Below we give the density of states near the Fermi level, outward shift of the neighbours and maximum shift of a host atom for 16 point defects in crystals that contain sulfur, as calculated with PBE+D3(BJ) in VASP.

```
crystal	crystal structure	defect	DOS within 0.4 eV of the Fermi level (states/eV per atom)	mean outward shift of neighbours (Å)	max. shift of a host atom (Å)
TaSeS	P3m1	Ta vacancy (site 4 of 4), cell of 35 atoms	0.6	0.491	1.45
TiMoSe2S2	P3m1	S vacancy (next to 3 Ti), cell of 23 atoms	0.3	0.245	0.59
TiMoTeS3	P3m1	S vacancy (site 2 of 3), cell of 23 atoms	0.3	0.232	0.77
NbSnS4	P2/m	Sn-on-S antisite (next to 2 Nb and 1 Sn), cell of 24 atoms	0.3	0.200	0.49
TaNbTe2S2	P-6m2	Te-on-Nb antisite, cell of 24 atoms	0.6	0.174	0.21
VCrS4	P-6m2	S vacancy (next to 3 V), cell of 23 atoms	0.3	0.169	0.43
NbWSe2S2	P3m1	S vacancy (next to 3 Nb), cell of 23 atoms	0.3	0.139	0.21
TaWSe2S2	P3m1	Se-on-Ta antisite, cell of 24 atoms	0.2	0.118	0.25
NbMoSe2S2	P3m1	S-on-Nb antisite, −0.8% biaxial strain in the (0001) plane, cell of 24 atoms	0.2	0.096	0.25
TiPt2Se4S2	P3m1	Ti-on-Pt antisite (next to 3 S and 3 Se), cell of 36 atoms	0.4	0.047	0.10
TaMo3Se2S6	P3m1	Se-on-S antisite (site 1 of 6), cell of 36 atoms	0.2	0.044	0.05
ZrHfTe2S2	Pm	Zr-on-Hf antisite (site 2 of 2), cell of 24 atoms	0.2	0.033	0.04
VMoSe2S2	P-6m2	Mo vacancy, cell of 23 atoms	0.6	0.021	0.05
TiMo3Te4S4	P3m1	Mo vacancy (next to 3 S and 3 Te), cell of 35 atoms	0.6	0.004	0.22
NbW2MoS8	P-6m2	S vacancy (site 3 of 4), cell of 35 atoms	0.2	-0.023	0.03
TaMoSe2S2	P3m1	Mo-on-Ta antisite, −1.5% biaxial strain in the (0001) plane, cell of 24 atoms	0.3	-0.028	0.03
```

A larger outward shift of the neighbours mostly goes with a larger maximum shift of a host atom in this set. The trend does not hold for the Te-on-Nb antisite in TaNbTe2S2 and the Se-on-Ta antisite in TaWSe2S2. Although the outward shift of the neighbours of the Te-on-Nb antisite in TaNbTe2S2 is larger (0.174 Å against 0.118 Å), its maximum shift of a host atom is smaller (0.21 Å against 0.25 Å).